**Table of band gaps for crystals that contain arsenic**

Calculations with PBE0@PBE in GPAW yield the band gaps for 11 crystals that contain arsenic. These values make up the table. The crystal structures had been relaxed beforehand with a different method, PBE. The column of mean atomic masses is taken from the formulas rather than computed.

| crystal | structure | mean atomic mass (u) | band gap (eV) |
|---|---|---|---|
| SbAsTe2S | C2/m | 96.8 | 1.335 |
| GaInAsP | Pmm2 | 72.6 | 1.366 |
| AlGa4As5 | I-4 | 68.0 | 1.741 |
| Al3Sb2As | P3m1 | 66.6 | 1.594 |
| Al3Sb2As | Imm2 | 66.6 | 2.340 |
| Al2SbAs | P-4m2 | 62.7 | 1.884 |
| Ga2AsP | R3m | 61.3 | 2.131 |
| Ga4AsP3 | Amm2 | 55.8 | 2.672 |
| K4ZnAsP | R3m | 46.8 | 2.053 |
| Al4As3P | P-43m | 45.5 | 2.649 |
| Al3As2P | Imm2 | 43.6 | 2.758 |

The band gap ranges from 1.335 eV for SbAsTe2S to 2.758 eV for Al3As2P. The mean atomic mass mostly falls as the band gap rises. Al3Sb2As (Imm2) and K4ZnAsP form an exception. The band gap of Al3Sb2As (Imm2) (2.340 eV) is larger than that of K4ZnAsP (2.053 eV). Even so, the mean atomic mass of Al3Sb2As (Imm2) (66.6 u) is higher than that of K4ZnAsP (46.8 u). A mean band gap of 2.272 eV holds for the 6 crystals that contain phosphorus. The rest have a mean of 1.779 eV.

The calculations leave open whether each of these crystals can be made. Some exist only as proposals on paper.